## Crystals that contain aluminium: net spin moment per atom and density of states near the Fermi level

For 16 crystals that contain aluminium, the net spin moment per atom and density of states near the Fermi level were calculated with PBEsol using GPAW, and the results are collected below. Before these calculations, all structures had been relaxed with PBE.

\begin{tabular}{lrrr}
\hline
crystal & structure & net moment per atom (μB) & DOS within 0.2 eV of the Fermi level (states/eV per atom) \\
\hline
TiTaAl4 & F222 & 0.0 & 1.09 \\
Al2CoCu & P4/mmm & 0.1 & 0.48 \\
RbAlCuN2 & P-4m2 & 0.1 & 0.63 \\
AlRuBi2O6 & R3 & 0.1 & 0.48 \\
Ti2AlCo & P4/mmm & 0.1 & 1.21 \\
TiAl3O6 & R3 & 0.1 & 0.53 \\
La2AlNiO6 & R-3 & 0.1 & 0.29 \\
Al4Co2WMo & Pmm2 & 0.1 & 0.81 \\
Mn2AlB2 & Cmmm & 0.1 & 0.55 \\
V6AlIn & Pm-3 & 0.3 & 1.73 \\
Mn6AlIn & Pm-3 & 0.4 & 1.44 \\
Nb3Mn3Al2 & R3m & 0.5 & 1.07 \\
Mn2Al2GaGe & P4mm & 0.6 & 0.30 \\
AlCoRu & I4mm & 0.7 & 0.78 \\
Mn2AlGa2 & Cmmm & 1.0 & 0.62 \\
Mn3Al3Co2 & P-6m2 & 1.3 & 0.73 \\
\hline
\end{tabular}

Of all the crystals listed, V6AlIn comes out with the highest density of states near the Fermi level (1.73 states/eV per atom), while La2AlNiO6 has the lowest (0.29 states/eV per atom). No clear link between the net spin moment per atom and the density of states near the Fermi level shows up in these results. For the 3 crystals that contain oxygen, the mean density of states near the Fermi level is 0.43 states/eV per atom, while the other crystals average 0.88 states/eV per atom.